## Maximum atomic spin moment and maximum gap near the Fermi level of point defects in crystals that contain tantalum

Here are 9 point defects in crystals that contain tantalum with their maximum atomic spin moment and maximum gap near the Fermi level, all calculated with HSE06 in VASP. The structures come from an earlier relaxation with r2SCAN, not with the method used here.

| crystal | crystal structure | defect | max. spin moment of an atom (μB) | max. gap near the Fermi level (eV) |
|---|---|---|---|---|
| Ba2ScTaO6 | P4/mmm | Ba vacancy, cell of 29 atoms | 0.3 | 1.465 |
| Ta2O5 | Cmmm | 10% H | 0.3 | 3.349 |
| KTaO3 | cubic perovskite | Ta vacancy, cell of 34 atoms | 0.6 | 1.824 |
| YTaO4 | P2/c | Sr-doped, cell of 24 atoms | 0.1 | 5.256 |
| LuScTa2O8 | P2 | Zr-doped, cell of 24 atoms | 0.3 | 5.274 |
| LaTaO4 | Cmc2_1 | Ba-doped, cell of 24 atoms | 0.6 | 3.407 |
| K2TaSbO6 | P4/mmm | 16.7% N | 0.6 | 0.625 |
| Ba2LaTaO6 | R-3 | Zr-doped, cell of 40 atoms | 0.1 | 4.617 |
| TaCr3Ag2S8 | R-3m | S vacancy (next to 1 Ag and 3 Cr), cell of 27 atoms | 3.1 | 1.005 |

- Crystals with a larger maximum atomic spin moment mostly have a smaller maximum gap near the Fermi level, though not without exception.
- Against this tendency, Ba-doped LaTaO4 has a larger maximum atomic spin moment than the Ba vacancy in Ba2ScTaO6 (0.6 μB against 0.3 μB) and yet a larger maximum gap near the Fermi level (3.407 eV against 1.465 eV).
- The maximum gap near the Fermi level is largest for Zr-doped LuScTa2O8, at 5.274 eV, and smallest for K2TaSbO6 with 16.7% N, at 0.625 eV.